This table covers 12 crystals of space group I4/m that contain oxygen. For each crystal it gives the volume per atom and density. The values come from calculations with PET-OMat-S in UPET 0.3.1.

| crystal | volume per atom (Å³) | density (g/cm³) |
|---|---|---|
| CuWPb2O6 | 13.301 | 9.460 |
| Sr2NiTeO6 | 12.847 | 5.914 |
| Sr2HfTiO6 | 13.055 | 6.329 |
| Sr2PtTeO6 | 13.859 | 7.116 |
| Ca2TaFeO6 | 11.722 | 5.850 |
| Ca2LiRuO6 | 11.349 | 4.158 |
| Ba2WPbO6 | 16.794 | 7.532 |
| PbTiO3 | 15.356 | 6.554 |
| Sr2PdTeO6 | 13.792 | 6.083 |
| Sr2HfNbO6 | 13.762 | 6.548 |
| Sr2MgReO6 | 12.662 | 6.318 |
| La2ScAlO6 | 12.258 | 6.038 |

The highest density in the table belongs to CuWPb2O6, at 9.460 g/cm³. The lowest belongs to Ca2LiRuO6, at 4.158 g/cm³. As a rule, a higher density goes with a larger volume per atom in this table. Not every pair follows the trend. For CuWPb2O6, the density is 9.460 g/cm³ and the volume per atom is 13.301 Å³. For PbTiO3, they are 6.554 g/cm³ and 15.356 Å³. So CuWPb2O6 has the higher density but the smaller volume per atom. To get the density, divide the mean atomic mass by the volume per atom. Take the mass in u and the volume in Å³. The factor 1.6605 then converts the result to g/cm³. The series Sr2NiTeO6 5.914 g/cm³, Sr2PdTeO6 6.083 g/cm³, Sr2PtTeO6 7.116 g/cm³ replaces one element by the next one down the group. Each step raises the density.